Crystals that contain barium, computed effective electron masses

Calculated values of effective electron masses for 7 crystals that contain barium follow. Method: WC. Program: Quantum ESPRESSO 7.5. Mean atomic mass is taken from the formula, not from the calculations.

<table>
<tr><th>crystal</th><th>mean atomic mass (u)</th><th>electron mass (mₑ)</th></tr>
<tr><td>BaSrIN (R3m)</td><td>91.46</td><td>0.53</td></tr>
<tr><td>Ba2S3 (I4_1md)</td><td>74.17</td><td>0.64</td></tr>
<tr><td>BaNaRePbO6 (F-43m)</td><td>64.97</td><td>0.84</td></tr>
<tr><td>BaTiO3 (cubic perovskite)</td><td>46.64</td><td>0.57</td></tr>
<tr><td>BaTiO3 (R3m)</td><td>46.64</td><td>0.97</td></tr>
<tr><td>BaSrZrTiO6 (F-43m)</td><td>46.00</td><td>0.57</td></tr>
<tr><td>K2BaGeO4 (I-4)</td><td>44.02</td><td>0.44</td></tr>
</table>

K2BaGeO4 sits at the bottom in effective electron mass with 0.44 mₑ. BaTiO3 (R3m) sits at the top with 0.97 mₑ. In this set, the effective electron mass is no guide to the mean atomic mass.